Formation energy, density and mean nearest-neighbour distance of crystals that contain gallium

The following table contains calculated formation energy, density and mean nearest-neighbour distance for 6 crystals that contain gallium. All calculations used PBEsol and were run in GPAW 26.7.0.

| crystal | structure | formation energy (eV/atom) | density (g/cm³) | mean nearest-neighbour distance (Å) |
|---|---|---|---|---|
| ZrGa3 | I4/mmm | −0.5554 | 7.378 | 2.74 |
| LaMn4Ga8 | I4/mmm | −0.2716 | 7.607 | 2.63 |
| AlGa2In4As7 | C2 | −0.2572 | 5.298 | 2.52 |
| Ga4GeSb2Se | I-42m | −0.1798 | 5.331 | 2.52 |
| VGa2 | P6_222 | −0.0716 | 7.140 | 2.57 |
| GaBi | P4/nmm | 0.0260 | 9.024 | 2.95 |

- In most cases, a crystal whose density is higher also has a mean nearest-neighbour distance that is larger.
- The trend does not hold for LaMn4Ga8 and ZrGa3. The density is higher for LaMn4Ga8 (7.607 g/cm³) than for ZrGa3 (7.378 g/cm³), but the mean nearest-neighbour distance of LaMn4Ga8, 2.63 Å, is smaller than the 2.74 Å of ZrGa3.
- GaBi shows the highest density of all entries, 9.024 g/cm³. At the other end of the range lies AlGa2In4As7, with 5.298 g/cm³.